We calculated the volume per atom and minimum optical phonon frequency for 12 crystals of space group R3m that contain nitrogen with PET-OMAD-S in UPET, and the results are listed below.

```
crystal     volume per atom (Å³)  min. optical phonon at Γ (cm⁻¹)
Al2GaAs2N5                12.664                              −53
HgSnAsN                   21.199                               20
Ga7AsN6                   12.618                               41
Sc2Al2GaN5                12.125                               67
NaCSN                     19.663                               70
YSc2In2N5                 12.319                               82
Zr2HfNb2N5                11.175                               94
Hf2TiNbN4                 10.638                              104
NaCNO                     14.302                              112
Zr3VC2N2                  11.312                              124
TiRuCN                     9.793                              165
MgSiN2                    10.882                              186
```

- Of all the crystals in the table, MgSiN2 has the highest minimum optical phonon frequency, 186 cm⁻¹, and Al2GaAs2N5 has the lowest, −53 cm⁻¹.
- The volume per atom and the minimum optical phonon frequency tend to move in opposite directions: where the volume per atom is larger, the minimum optical phonon frequency is mostly lower.
- NaCNO and Sc2Al2GaN5 go against this. With 14.302 Å³, NaCNO has the larger volume per atom (for Sc2Al2GaN5 it is 12.125 Å³), but the minimum optical phonon frequency of NaCNO, 112 cm⁻¹, is higher than that of Sc2Al2GaN5, 67 cm⁻¹.
- The crystals that contain arsenic, 3 in all, have a mean minimum optical phonon frequency of 3 cm⁻¹, while the other crystals have a mean of 112 cm⁻¹.

A quick word on reading this table: a negative phonon frequency here stands for an imaginary frequency. It tells us that the structure is not stable in this form.